Below are the density of states near the Fermi level and defect formation energy of 7 point defects in crystals that contain nitrogen, all computed with PBEsol using GPAW 26.7.0.

```
crystal  crystal structure                                               defect  DOS within 0.4 eV of the Fermi level (states/eV per atom)  defect formation energy (eV)
Ta2NbN3                P-6           Ta vacancy (6-fold site), cell of 35 atoms                                                       0.20                           4.5
Hf5CN4                R-3m           Hf vacancy (site 2 of 3), cell of 29 atoms                                                       0.24                           2.6
WMoN2                 Imm2     W-on-Mo antisite (site 2 of 2), cell of 24 atoms                                                       0.52                           0.5
ZrN              NiAs type                          N vacancy, cell of 35 atoms                                                       0.29                           3.6
TiTa2N3             I4/mmm  N vacancy (next to 5 Ta and 1 Ti), cell of 29 atoms                                                       0.38                           1.2
TaNbN2               P-3m1                     B interstitial, cell of 33 atoms                                                       0.21                           4.7
HfMoN2               P-6m2                         Mo vacancy, cell of 35 atoms                                                       0.46                          -0.4
```

In most cases, a crystal with a higher defect formation energy has a lower density of states near the Fermi level. Not all crystals follow this. The W-on-Mo antisite in WMoN2 has a higher defect formation energy than the Mo vacancy in HfMoN2 (0.5 eV against -0.4 eV) but a higher density of states near the Fermi level (0.52 states/eV per atom against 0.46 states/eV per atom). The 3 crystals that contain tantalum have a mean defect formation energy of 3.5 eV, the others one of 1.6 eV. Defect energies are for neutral defects, with atoms exchanged with the pure elements.